The table below lists the elastic constant C11, maximum zone-centre phonon frequency without LO shift and lattice parameter a of 12 crystals with the cubic Laves structure, calculated with PET-OMAD-S in UPET 0.3.1.

```json
[
  {"crystal": "NaBi2", "C11 (GPa)": 39.50, "max. phonon at Γ, no LO shift (cm⁻¹)": 116, "a (Å)": 9.2643},
  {"crystal": "RbBi2", "C11 (GPa)": 45.85, "max. phonon at Γ, no LO shift (cm⁻¹)": 89, "a (Å)": 9.5155},
  {"crystal": "CsSb2", "C11 (GPa)": 64.83, "max. phonon at Γ, no LO shift (cm⁻¹)": 96, "a (Å)": 9.2357},
  {"crystal": "NaZn2", "C11 (GPa)": 66.24, "max. phonon at Γ, no LO shift (cm⁻¹)": 212, "a (Å)": 7.5374},
  {"crystal": "LaNi2", "C11 (GPa)": 137.45, "max. phonon at Γ, no LO shift (cm⁻¹)": 232, "a (Å)": 7.2340},
  {"crystal": "MgCu2", "C11 (GPa)": 138.91, "max. phonon at Γ, no LO shift (cm⁻¹)": 306, "a (Å)": 6.9343},
  {"crystal": "ScAl2", "C11 (GPa)": 167.94, "max. phonon at Γ, no LO shift (cm⁻¹)": 467, "a (Å)": 7.5261},
  {"crystal": "YNi2", "C11 (GPa)": 177.08, "max. phonon at Γ, no LO shift (cm⁻¹)": 267, "a (Å)": 7.0678},
  {"crystal": "ScNi2", "C11 (GPa)": 216.20, "max. phonon at Γ, no LO shift (cm⁻¹)": 338, "a (Å)": 6.8117},
  {"crystal": "SrIr2", "C11 (GPa)": 222.70, "max. phonon at Γ, no LO shift (cm⁻¹)": 192, "a (Å)": 7.6377},
  {"crystal": "LiPt2", "C11 (GPa)": 230.81, "max. phonon at Γ, no LO shift (cm⁻¹)": 283, "a (Å)": 7.3434},
  {"crystal": "TaV2", "C11 (GPa)": 250.52, "max. phonon at Γ, no LO shift (cm⁻¹)": 387, "a (Å)": 7.0480}
]
```

At the top of the range for maximum zone-centre phonon frequency without LO shift was ScAl2 with 467 cm⁻¹. At the bottom was RbBi2 with 89 cm⁻¹. On the whole, the lattice parameter a tended to be smaller where the maximum zone-centre phonon frequency without LO shift was higher. ScAl2 and MgCu2 went against the tendency. The maximum zone-centre phonon frequency without LO shift was higher for ScAl2 (467 cm⁻¹) than for MgCu2 (306 cm⁻¹), while the lattice parameter a of ScAl2 (7.5261 Å) was larger than that of MgCu2 (6.9343 Å). Replacing one element by heavier members of its group gave the series ScNi2 338 cm⁻¹, YNi2 267 cm⁻¹, LaNi2 232 cm⁻¹. The maximum zone-centre phonon frequency without LO shift decreased at each step.